**Calculated minimum direct gaps for crystals of space group Cm that contain sulfur**

The minimum direct gaps of 11 crystals of space group Cm that contain sulfur were calculated with rev-vdW-DF2 in CP2K and are gathered in the table that follows. Structural relaxation was done separately, with r2SCAN+D3(BJ), prior to the calculations reported here. No calculation lies behind the mean atomic mass, which is determined by the composition given in the formula.

```
crystal      minimum direct gap (eV)  mean atomic mass (u)
Zr2HfSnS8                        0.9                    61
MoSeS                            1.4                    69
Mo2TeS3                          1.3                    69
GaInSeS                          1.5                    74
Ga3In3Se4S2                      0.6                    78
WMo3Se6S2                        1.3                    84
ZrHf3Se3S5                       0.7                    85
Hf2Sn2Se5S3                      1.1                    90
W2SeS3                           1.6                    90
W3TeSe2S3                        1.1                   104
W2Se3S                           1.4                   106
```

At 1.6 eV, the minimum direct gap of W2SeS3 is the largest listed, whereas that of Ga3In3Se4S2, at 0.6 eV, is the smallest. The minimum direct gap and the mean atomic mass show no clear relation in this table. The 3 crystals that contain hafnium have a mean minimum direct gap of 0.9 eV, while the remaining ones average 1.3 eV.